Crystals that contain gallium: density of states near the Fermi level and Fermi velocity

For 6 crystals that contain gallium, we calculated density of states near the Fermi level and Fermi velocity with r2SCAN+rVV10, using the unnamed plane-wave code. The results are given in the following table. The mean atomic mass requires no calculation of the crystal. It is obtained from the formula alone.

```
crystal  structure  DOS within 0.2 eV of the Fermi level (states/eV per atom)  mean atomic mass (u)  mean Fermi velocity (×10⁵ m/s)
GaCo     CsCl type                                                      0.611                    64                             2.7
Nb2GaC        R-3m                                                      0.429                    67                             5.1
Ti2GaC        R-3m                                                      0.311                    44                             4.7
Ga2PN        P-3m1                                                      0.311                    46                             9.5
V2GaC         R-3m                                                      0.598                    46                             3.3
Hf2GaC        R-3m                                                      0.251                   110                             6.7
```

At the upper end of the Fermi velocity column stands Ga2PN with 9.5 ×10⁵ m/s. At the lower end stands GaCo with 2.7 ×10⁵ m/s. The Fermi velocity and the density of states near the Fermi level tend to move in opposite directions: a higher Fermi velocity usually comes with a lower density of states near the Fermi level. Against this trend, Nb2GaC has a higher Fermi velocity than Ti2GaC (5.1 ×10⁵ m/s versus 4.7 ×10⁵ m/s), and still the density of states near the Fermi level of Nb2GaC is higher: 0.429 states/eV per atom against 0.311 states/eV per atom.